The 8 crystals that contain magnesium in the table below were calculated with r2SCAN in VASP 6.6.1, and for each we give the volume per atom, density and band gap.

| crystal | volume per atom (Å³) | density (g/cm³) | band gap (eV) |
|---|---|---|---|
| MgCd3S4 (Pm) | 24.72 | 4.11 | 2.077 |
| Mg2HgTe2S (P3m1) | 30.52 | 4.86 | 1.068 |
| Mg3Zn2Se2S3 (Cm) | 22.64 | 3.36 | 2.923 |
| Mg3CdTe2S2 (Cmm2) | 28.23 | 3.71 | 1.824 |
| KMgP (P4/nmm) | 24.87 | 2.10 | 2.311 |
| MgZnSi2As4 (I-4) | 22.44 | 4.12 | 1.489 |
| Ba2MgSO6 (Fm-3m) | 11.91 | 5.95 | 2.051 |
| MgZnCd2S4 (R3m) | 23.23 | 3.96 | 2.075 |

The density ranges from 2.10 g/cm³ for KMgP to 5.95 g/cm³ for Ba2MgSO6. Crystals with a higher density mostly show a smaller band gap, although not every pair need follow this. The trend does not hold for MgCd3S4 and Mg3CdTe2S2. Although the density of MgCd3S4 is higher (4.11 g/cm³ versus 3.71 g/cm³), its band gap (2.077 eV) is larger than that of Mg3CdTe2S2 (1.824 eV). It should be kept in mind that calculations like these do not show whether each of these crystals can be made, and some have so far existed only on paper.